## Calculated values of density, volume per atom and minimum direct gap for crystals that contain oxygen

Calculations with LDA in VASP were carried out for 9 crystals that contain oxygen. The resulting density, volume per atom and minimum direct gap are summarized in the table.

\begin{tabular}{lrrrr}
\hline
crystal & structure & density (g/cm³) & volume per atom (Å³) & minimum direct gap (eV) \\
\hline
ScAlO3 & C2/m & 3.9 & 10.097 & 3.995 \\
SrZrAl2O6 & R32 & 5.5 & 9.920 & 3.600 \\
YNbGe2O8 & I-4 & 6.1 & 10.282 & 2.991 \\
Hf3TiO8 & Pmm2 & 9.6 & 10.276 & 2.815 \\
ZrTiPb2O6 & I4mm & 8.3 & 12.977 & 2.460 \\
SrCdO2 & R-3m & 6.8 & 14.231 & 2.298 \\
LiLaTi2O6 & Pmm2 & 4.9 & 11.373 & 2.045 \\
LiLaTi4Pb2O12 & I4/mmm & 6.8 & 11.479 & 1.944 \\
AlInCu2O4 & P-3m1 & 6.0 & 11.430 & 1.450 \\
\hline
\end{tabular}

The minimum direct gap is largest for ScAlO3 (3.995 eV) and smallest for AlInCu2O4 (1.450 eV). Across the table, a larger volume per atom mostly coincides with a smaller minimum direct gap. The tendency does not hold for SrCdO2 and AlInCu2O4. With a volume per atom of 14.231 Å³, SrCdO2 exceeds AlInCu2O4 (11.430 Å³), but its minimum direct gap, 2.298 eV, is larger than that of AlInCu2O4, 1.450 eV. Likewise, the volume per atom of ZrTiPb2O6 is larger than that of LiLaTi2O6 (12.977 Å³ compared with 11.373 Å³), whereas its minimum direct gap is larger (2.460 eV against 2.045 eV).